Calculated band gaps of crystals that contain yttrium

We calculated the band gaps of 12 crystals that contain yttrium with revTPSS in VASP and list the results below. Structural relaxation preceded these calculations and used PBE. The mean atomic mass is not a calculated result but follows directly from the chemical formula.

| crystal | mean atomic mass (u) | band gap (eV) |
|---|---|---|
| YBi (rock salt) | 149 | 0.000 |
| YHfRu2 (P4/mmm) | 117 | 0.000 |
| YRe2SiC (Cmcm) | 100 | 0.000 |
| La2YS3 (Immm) | 77 | 0.000 |
| Y3Ni6Si2 (Im-3m) | 61 | 0.000 |
| La3YO6 (R-3) | 60 | 3.898 |
| La2YTaO7 (Cmmm) | 60 | 3.344 |
| LaLuY2O6 (P3m1) | 59 | 4.022 |
| LaYO3 (P3m1) | 55 | 4.080 |
| LaYSc2O6 (P3m1) | 41 | 3.664 |
| YSc4B2N7 (Cm) | 28 | 0.809 |
| YSc3Al4N8 (R-3m) | 28 | 0.705 |

The mean atomic mass broadly decreases as the band gap increases across the table. The trend does not hold for La3YO6 relative to YSc3Al4N8. The band gap is larger for La3YO6 (3.898 eV) than for YSc3Al4N8 (0.705 eV), while the mean atomic mass is higher for La3YO6 (60 u) than for YSc3Al4N8 (28 u). A further exception is LaLuY2O6, which has a larger band gap than YSc4B2N7 (4.022 eV against 0.809 eV) but a higher mean atomic mass (59 u against 28 u). Averaged over the 5 crystals that contain oxygen, the band gap is 3.802 eV, against 0.216 eV for the rest.